Band gap and mean nearest-neighbour distance for a set of films that contain indium

This table collects calculated band gap and mean nearest-neighbour distance for 10 films that contain indium. The calculations were carried out in VASP with PBE.

```
crystal,crystal structure,film,band gap (eV),mean nearest-neighbour distance (Å)
Sc4AlInN6(010),Pmmn,9.4 Å,1.17,2.039
Al2InAs2P(100),Imm2,4.1 Å,1.89,2.404
InAu(110),P4/mmm,5.3 Å,0.00,2.979
InSb(010),Pmmn,12.2 Å,0.00,2.977
In2AsN(110),–,"9 Å, N at the surface",0.18,2.324
LuInAu2(110),Heusler,7.4 Å,0.00,2.978
TaInS2O2(100),Cmmm,6.8 Å,0.80,2.077
InSb2P3(11-20),P-6m2,7.0 Å,0.00,2.519
YScInN3(010),Imm2,7.1 Å,1.19,2.297
AlInSbAs(110),P222_1,13.1 Å,0.83,2.594
```

Averaged over the 3 crystals that contain aluminium, the band gap is 1.30 eV, compared with 0.31 eV for the rest. Crystals whose band gap is larger mostly turn out to have a smaller mean nearest-neighbour distance. One exception concerns Al2InAs2P(100) and TaInS2O2(100). The band gap is larger for Al2InAs2P(100) (1.89 eV) than for TaInS2O2(100) (0.80 eV), while the mean nearest-neighbour distance of Al2InAs2P(100), at 2.404 Å, is larger than that of TaInS2O2(100), at 2.077 Å. Likewise, AlInSbAs(110) has a larger band gap than In2AsN(110) (0.83 eV and 0.18 eV respectively), but the mean nearest-neighbour distance of AlInSbAs(110) is larger, with 2.594 Å against 2.324 Å.